**Computed maximum shift of a host atom and density of states near the Fermi level for point defects in crystals that contain silicon**

Calculated values of the maximum shift of a host atom and density of states near the Fermi level are reported for 8 point defects in crystals that contain silicon. GPAW 26.7.0 was used throughout, with LDA as the method.

\begin{tabular}{lrrrr}
\hline
crystal & crystal structure & defect & max. shift of a host atom (Å) & DOS within 0.4 eV of the Fermi level (states/eV per atom) \\
\hline
TiVSi4 & P2/c & Ti vacancy, cell of 23 atoms & 0.14 & 0.345 \\
Si4GeC & Imm2 & Si vacancy (site 4 of 4), cell of 29 atoms & 0.56 & 0.181 \\
Si3Ge2C & I-4m2 & Ge-on-Si antisite (next to 2 C), cell of 30 atoms & 0.10 & 0.134 \\
GaSiGe2 & P1 & Ge interstitial, cell of 33 atoms & 1.78 & 0.366 \\
ZnSiAsP & R3m & Zn vacancy, cell of 27 atoms & 0.29 & 0.191 \\
NiSi2 & fluorite & Si-on-Ni antisite, cell of 24 atoms & 0.08 & 0.284 \\
Ta2Si & I4/mcm & H interstitial, cell of 25 atoms & 0.05 & 0.564 \\
Si2GeC & Cm & C vacancy (site 1 of 3), cell of 35 atoms & 1.19 & 0.140 \\
\hline
\end{tabular}

Within this set, the density of states near the Fermi level and the maximum shift of a host atom appear to be unrelated. Of all entries, the H interstitial in Ta2Si shows the highest density of states near the Fermi level (0.564 states/eV per atom) and the Ge-on-Si antisite in Si3Ge2C the lowest (0.134 states/eV per atom). Averaged over the 3 crystals that contain carbon, the density of states near the Fermi level is 0.152 states/eV per atom. For the rest of the table, the average is 0.350 states/eV per atom.